Calculations with PET-OMat-S in UPET give the minimum optical phonon frequency and formation energy of the 16 crystals of space group Pmn2_1 that contain nickel shown in the table.

| crystal | min. optical phonon at Γ (cm⁻¹) | formation energy (eV/atom) |
|---|---|---|
| NiAuGe2 | -55 | -0.0506 |
| FeNiGe2 | 107 | -0.1734 |
| VNiSiGe | 94 | -0.1739 |
| Al2CoNi | 66 | -0.3163 |
| NiPdGe2 | 83 | -0.3289 |
| TaNiSi2 | 91 | -0.3323 |
| NiPdSn2 | 73 | -0.3339 |
| CoNiSiGe | 125 | -0.3695 |
| TiAl2Ni | 99 | -0.4365 |
| ZrNiGe2 | 67 | -0.4485 |
| NiPdSi2 | 101 | -0.4530 |
| NiPtSiGe | 68 | -0.4621 |
| AlNiPtAs | 63 | -0.4798 |
| ZrNiSiGe | 72 | -0.5040 |
| NiRuSi2 | 123 | -0.5484 |
| Ti2NiIrGe2 | 70 | -0.6824 |

Of the crystals listed, NiAuGe2 has the highest formation energy (-0.0506 eV/atom) and Ti2NiIrGe2 the lowest formation energy (-0.6824 eV/atom). The table shows no clear relation between formation energy and minimum optical phonon frequency. Down the group the formation energy neither rises nor falls steadily: NiPdSi2 -0.4530 eV/atom, NiPdGe2 -0.3289 eV/atom, NiPdSn2 -0.3339 eV/atom.

The table reports imaginary phonon frequencies with a negative sign. A structure with such a frequency is not stable in the form considered. The calculations do not establish whether all of these crystals can be made, and some of them exist only on paper.